# Results for films with (001) faces: work function and density of states near the Fermi level

I have now computed work function and density of states near the Fermi level for 8 films with (001) faces with optB86b-vdW, running VASP, and the results are collected in the following table. All structures were relaxed beforehand with PBE, and I kept them fixed for the calculations reported here.

```
crystal         crystal structure                     film  work function (eV)  DOS within 0.2 eV of the Fermi level (states/eV per atom)
HfTaNbGe6(001)                  –  14 Å, Hf at the surface                 4.1                                                        0.5
Cu2Ir(001)                      –  11 Å, Ir at the surface                 5.9                                                        1.0
PdSe2(001)                   Pa-3                    9.4 Å                 5.0                                                        0.4
NiSi(001)                   P2_13                    4.5 Å                 4.9                                                        0.4
Nb(001)                       bcc                    6.6 Å                 3.9                                                        1.8
Ti2NbN3(001)               I4/mmm                   19.4 Å                 3.5                                                        0.5
TaW2(001)                    Fmmm                   20.4 Å                 5.0                                                        0.6
Cu2Pd(001)                      –  11 Å, Pd at the surface                 5.4                                                        0.5
```

I looked for a trend between density of states near the Fermi level and work function but found none that is clear in these data.